For 8 crystals that contain aluminium, the table gives minimum direct gap, effective electron mass and mean nearest-neighbour distance as calculated with rev-vdW-DF2 in Quantum ESPRESSO.

| crystal | minimum direct gap (eV) | electron mass (mₑ) | mean nearest-neighbour distance (Å) |
|---|---|---|---|
| Al2SeS (R3m) | 2.304 | 0.472 | 2.396 |
| AlBAs2 (Pmm2) | 0.767 | 0.397 | 2.071 |
| Al2B2AsN3 (P-6m2) | 0.648 | 0.162 | 1.904 |
| AlB3PN3 (P-6m2) | 0.376 | 0.318 | 1.788 |
| AlB3As2N2 (Pmm2) | 0.984 | 0.472 | 1.635 |
| AlB3N4 (Pm) | 3.590 | 0.673 | 1.544 |
| AlBN2 (Pmma) | 2.638 | 0.488 | 1.543 |
| AlB4N5 (Cm) | 2.737 | 0.883 | 1.469 |

- The effective electron mass and the mean nearest-neighbour distance tend to move in opposite directions: a crystal whose effective electron mass is larger usually has a smaller mean nearest-neighbour distance.
- Al2SeS runs against this: its effective electron mass is larger than that of AlB3PN3 (0.472 mₑ against 0.318 mₑ), yet its mean nearest-neighbour distance, 2.396 Å, is larger than the 1.788 Å of AlB3PN3.
- The mean nearest-neighbour distance is largest for Al2SeS (2.396 Å) and smallest for AlB4N5 (1.469 Å).

As with any calculation of this kind, there is no indication of whether all these crystals can be made. Some exist only on paper.